### Crystals that contain molybdenum: transverse speed of sound and mean nearest-neighbour distance

Calculations with PBEsol in the unnamed code give the transverse speed of sound and mean nearest-neighbour distance of the 7 crystals that contain molybdenum listed here.

| crystal | structure | transverse speed of sound (km/s) | mean nearest-neighbour distance (Å) |
|---|---|---|---|
| WMo | P4/mmm | 3.02 | 2.72 |
| WMo3 | Fm-3m | 3.21 | 2.72 |
| Ti3MoSi2 | P-3m1 | 3.07 | 2.56 |
| ZrMo3CN3 | P3m1 | 5.08 | 2.17 |
| WMoN2 | P-6m2 | 3.69 | 2.16 |
| TiMo3CN3 | P3m1 | 5.48 | 2.14 |
| MoSi3C4 | P3m1 | 5.72 | 1.90 |

As a rule, a higher transverse speed of sound goes with a smaller mean nearest-neighbour distance, though the pattern is not strict. The trend does not hold everywhere. Compared with Ti3MoSi2, WMo3 has a higher transverse speed of sound (3.21 km/s against 3.07 km/s), but its mean nearest-neighbour distance is larger (2.72 Å against 2.56 Å). Of the crystals in the table, MoSi3C4 has the highest transverse speed of sound at 5.72 km/s, and WMo has the lowest, at 3.02 km/s. A mean transverse speed of sound of 5.43 km/s is found for the 3 crystals that contain carbon, against 3.25 km/s for all other entries.